The entries of the following table give the volume per atom, transverse speed of sound and longitudinal speed of sound of 9 crystals of space group P3m1 that contain nitrogen, as computed with PET-OMat-S in UPET 0.3.1.

| crystal | volume per atom (Å³) | transverse speed of sound (km/s) | longitudinal speed of sound (km/s) |
|---|---|---|---|
| GaIn2N3 | 14.65 | 3.14 | 5.766 |
| YScAlN3 | 11.53 | 4.66 | 8.190 |
| TaNbCrN3 | 10.15 | 3.22 | 6.359 |
| Ta2Mo4CN5 | 10.44 | 4.23 | 7.348 |
| Hf2NbCN2 | 11.71 | 3.53 | 6.192 |
| CrWPN | 11.36 | 3.69 | 6.374 |
| YScInN3 | 13.07 | 3.86 | 6.801 |
| YScGaN3 | 11.99 | 3.08 | 6.585 |
| ScAl2GaN4 | 11.89 | 4.66 | 8.463 |

- For YScAlN3 4.66 km/s, YScGaN3 3.08 km/s, YScInN3 3.86 km/s, the steps down the group of the varying element do not shift the transverse speed of sound in a single direction.
- On the whole, the transverse speed of sound follows the longitudinal speed of sound, with crystals of higher longitudinal speed of sound mostly showing a higher transverse speed of sound.
- Comparing YScGaN3 with Hf2NbCN2 shows a departure from the tendency: YScGaN3 has the higher longitudinal speed of sound (6.585 km/s versus 6.192 km/s) but the lower transverse speed of sound (3.08 km/s versus 3.53 km/s).